### Results for films with (110) faces: surface energy, work function, mean nearest-neighbour distance and density of states near the Fermi level

For 13 films with (110) faces I computed the surface energy, work function, mean nearest-neighbour distance and density of states near the Fermi level with PBEsol in GPAW. The table gives the results.

\begin{tabular}{lrrrrrr}
\hline
crystal & crystal structure & film & surface energy (J/m²) & work function (eV) & mean nearest-neighbour distance (Å) & DOS within 0.2 eV of the Fermi level (states/eV per atom) \\
\hline
Li(110) & fcc & 7.6 Å & 0.5 & 3.002 & 3.0405 & 0.49 \\
Ge3Sn4(110) & C2/m & 8.0 Å & 0.5 & 4.222 & 2.7856 & 0.43 \\
MnAu2(110) & I4/mmm & 7.1 Å & 1.2 & 4.818 & 2.7352 & 0.52 \\
HfAl(110) & Cmcm & 9.3 Å & 2.3 & 3.234 & 2.7136 & 0.95 \\
WMo2(110) & I4/mmm & 8.9 Å & 3.3 & 4.788 & 2.6462 & 0.84 \\
LiZn(110) & CsCl type & 12.9 Å & 0.7 & 3.385 & 2.6420 & 0.40 \\
WGe2(110) & I4/mmm & 4.7 Å & 1.9 & 4.610 & 2.6106 & 0.92 \\
SrSi2(110) & I4\_1/amd & 4.7 Å & 0.7 & 3.035 & 2.5985 & 0.36 \\
AlPd(110) & CsCl type & 4.3 Å & 1.4 & 4.857 & 2.5825 & 0.44 \\
MoSiGe(110) & I4mm & 6.9 Å & 2.2 & 4.285 & 2.5659 & 0.72 \\
MgNi(110) & CsCl type & 6.4 Å & 1.4 & 4.182 & 2.5404 & 0.52 \\
ScNbSi4(110) & F222 & 6.4 Å & 2.2 & 4.077 & 2.4718 & 0.68 \\
AlFeCo2(110) & Heusler & 8.0 Å & 2.6 & 4.888 & 2.3883 & 0.71 \\
\hline
\end{tabular}

The surface energy and the density of states near the Fermi level tend to go together: a higher surface energy mostly comes with a higher density of states near the Fermi level. An exception to this tendency: AlFeCo2(110) has a surface energy of 2.6 J/m², above the 1.9 J/m² of WGe2(110), but its density of states near the Fermi level (0.71 states/eV per atom) is lower than that of WGe2(110) (0.92 states/eV per atom). At the top of the range in density of states near the Fermi level is HfAl(110) with 0.95 states/eV per atom, at the bottom SrSi2(110) with 0.36 states/eV per atom.